Calculated formation energy and longitudinal speed of sound for crystals of space group R-3m that contain tellurium

For 10 crystals of space group R-3m that contain tellurium I calculated the formation energy and longitudinal speed of sound with PET-OMat-S, using UPET, and collected the results below.

| crystal | formation energy (eV/atom) | longitudinal speed of sound (km/s) |
|---|---|---|
| LuTlTe2 | −1.0157 | 2.7 |
| Pb8Te4SeS3 | −0.4668 | 3.0 |
| GdLuTe2 | −1.2746 | 3.2 |
| Mn2TeS | −0.2754 | 4.0 |
| Sn8Te4SeS3 | −0.3456 | 3.6 |
| Ge8Te4SeS3 | −0.1109 | 3.9 |
| In2TeS | −0.3289 | 3.3 |
| Cu4GeTe5 | 0.0109 | 3.6 |
| NaSbTe2 | −0.4590 | 3.1 |
| Al2TeS | −0.2966 | 4.6 |

On the whole, longitudinal speed of sound goes up with formation energy: where the formation energy is higher, the longitudinal speed of sound tends to be higher too. Compare Cu4GeTe5 and Al2TeS: Cu4GeTe5 has a formation energy of 0.0109 eV/atom and Al2TeS one of −0.2966 eV/atom, so Cu4GeTe5 has the higher formation energy. Its longitudinal speed of sound is lower, though: 3.6 km/s for Cu4GeTe5, 4.6 km/s for Al2TeS.